Here are 10 crystals that contain zirconium with their density of states near the Fermi level, mean nearest-neighbour distance and Fermi velocity. These values come from PBE calculations run in CP2K 2026.2.

```
crystal,structure,DOS within 0.2 eV of the Fermi level (states/eV per atom),mean nearest-neighbour distance (Å),mean Fermi velocity (×10⁵ m/s)
ZrTi,P-3m1,1.1,2.9479,2.46
ZrWC2,P-6m2,0.7,2.2433,3.03
Zr2Zn,I4/mmm,1.1,2.9362,3.19
ZrHf,P-3m1,0.9,3.1533,3.36
ZrHf,Cmmm,1.6,3.1015,3.52
ZrTiGe2,P2/m,0.5,2.6805,3.66
ZrTiGe2,R-3m,0.3,2.6452,3.89
ZrCrN2,P4/mmm,0.4,2.2046,5.59
ZrTaC2,Pmmm,0.4,2.2600,6.29
ZrHfB2,P4/mmm,0.6,2.4326,6.47
```

- If you sort by mean nearest-neighbour distance, ZrHf (P-3m1) comes out on top with 3.1533 Å and ZrCrN2 at the bottom with 2.2046 Å.
- On the whole, mean nearest-neighbour distance and density of states near the Fermi level rise together here. Where the mean nearest-neighbour distance is larger, the density of states near the Fermi level is usually higher as well.
- ZrTiGe2 (R-3m) and ZrWC2 go against the trend. The mean nearest-neighbour distance is larger for ZrTiGe2 (R-3m) (2.6452 Å versus 2.2433 Å), but the density of states near the Fermi level of ZrTiGe2 (R-3m) (0.3 states/eV per atom) is lower than that of ZrWC2 (0.7 states/eV per atom).